# Calculated minimum direct gap and effective hole mass of crystals with the rock-salt structure

The table lists the minimum direct gap and effective hole mass of 16 crystals with the rock-salt structure, which I calculated with GLLB-SC in GPAW. The crystal structures had been relaxed with r2SCAN before these calculations. Only the mean atomic mass is not a calculated quantity here, since it follows from the formula.

| crystal | minimum direct gap (eV) | hole mass (mₑ) | mean atomic mass (u) |
|---|---|---|---|
| LiCl | 10.5 | 1.3 | 21.2 |
| NaCl | 9.5 | 1.6 | 29.2 |
| CaS | 5.5 | 0.6 | 36.1 |
| NaBr | 7.9 | 1.2 | 51.4 |
| MgSe | 4.6 | 0.4 | 51.6 |
| CaSe | 5.0 | 0.5 | 59.5 |
| SrS | 5.4 | 0.7 | 59.8 |
| LiI | 7.1 | 0.7 | 66.9 |
| NaI | 6.7 | 0.9 | 74.9 |
| CsF | 10.7 | 2.0 | 76.0 |
| RbBr | 8.4 | 1.9 | 82.7 |
| KI | 7.3 | 1.3 | 83.0 |
| SrSe | 5.0 | 0.5 | 83.3 |
| RbI | 7.3 | 1.4 | 106.2 |
| PbS | 1.2 | 0.2 | 119.6 |
| PbTe | 1.5 | 0.1 | 167.4 |

The effective hole mass ranges from 0.1 mₑ for PbTe to 2.0 mₑ for CsF. The minimum direct gap and the effective hole mass tend to go together: a larger minimum direct gap mostly comes with a larger effective hole mass.

Compared with RbBr, LiCl has a larger minimum direct gap (10.5 eV against 8.4 eV) and still an effective hole mass that is smaller (1.3 mₑ against 1.9 mₑ). Along LiI 0.7 mₑ, NaI 0.9 mₑ, KI 1.3 mₑ, RbI 1.4 mₑ, one element goes down a group of the periodic table and the effective hole mass goes up throughout.